### Table of band gap on the k-point mesh and net spin moment per atom for crystals that contain chromium

This report covers 8 crystals that contain chromium. Their band gap on the k-point mesh and net spin moment per atom were obtained from r2SCAN calculations carried out with VASP 6.6.1. We did not relax the structures with the same method. They had been relaxed with PBE+U before these calculations. Zero stands for any gap under 0.1 eV. Unlike the other columns, the mean atomic mass needs no calculation. It follows from the formula.

| crystal | gap on the k-point mesh (eV) | net moment per atom (μB) | mean atomic mass (u) |
|---|---|---|---|
| BaCr4CdO8 (Imm2) | 0.12 | 0.9 | 41.84 |
| VCrPbO4 (Pnma) | 0.34 | 0.7 | 53.45 |
| NaCrPO4 (R-3) | 0.17 | 0.6 | 24.28 |
| Mg2Nb2Cr2O9 (C2) | 0.19 | 0.5 | 32.16 |
| Cr4FeCoO8 (Imm2) | 0.00 | 0.1 | 32.20 |
| Cr2HgP2O8 (Fddd) | 1.29 | 0.0 | 38.04 |
| CrCdF5 (C2/c) | 2.62 | 0.0 | 37.06 |
| CrBe2O4 (Pbam) | 0.55 | 0.0 | 19.15 |

Most crystals with a larger band gap on the k-point mesh show a smaller net spin moment per atom, but this holds as a tendency rather than a rule. An example that breaks the trend is VCrPbO4, which has a larger band gap on the k-point mesh than Cr4FeCoO8 (0.34 eV and 0.00 eV) but a net spin moment per atom that is larger (0.7 μB and 0.1 μB). Calculations of this kind do not tell us whether all of these crystals can actually be made. Some of them exist only on paper.